Calculated densities of states near the Fermi level for crystals that contain palladium

Calculated with WC in FLEUR MaX-R8.1, the densities of states near the Fermi level of 11 crystals that contain palladium are listed here. Relaxation of the structures was done earlier, with PBE. The mean atomic mass column follows directly from each formula. Not all of these crystals are necessarily possible to make, which these calculations cannot show, and some exist only on paper.

| crystal | DOS within 0.2 eV of the Fermi level (states/eV per atom) | mean atomic mass (u) |
|---|---|---|
| PdPt4 (R-3m) | 1.9 | 177.3 |
| NiPd2MoGe2 (P-4m2) | 1.0 | 85.5 |
| MgPd3 (I4/mmm) | 0.9 | 85.9 |
| PdPtW6 (P4/mmm) | 0.8 | 175.6 |
| HfFePdSi2 (I-4m2) | 0.5 | 79.4 |
| TiPdSi2 (Pmn2_1) | 0.4 | 52.6 |
| PdBiSb (P-1) | 0.4 | 145.7 |
| SrPd2As2 (I4/mmm) | 0.4 | 90.1 |
| Au3PdSn4 (P2/m) | 0.3 | 146.5 |
| Ni3Pd3Si2Ge (P-6) | 0.3 | 69.3 |
| PdPt3Si3Ge (Pm) | 0.3 | 106.1 |

Across these crystals, density of states near the Fermi level and mean atomic mass appear unrelated.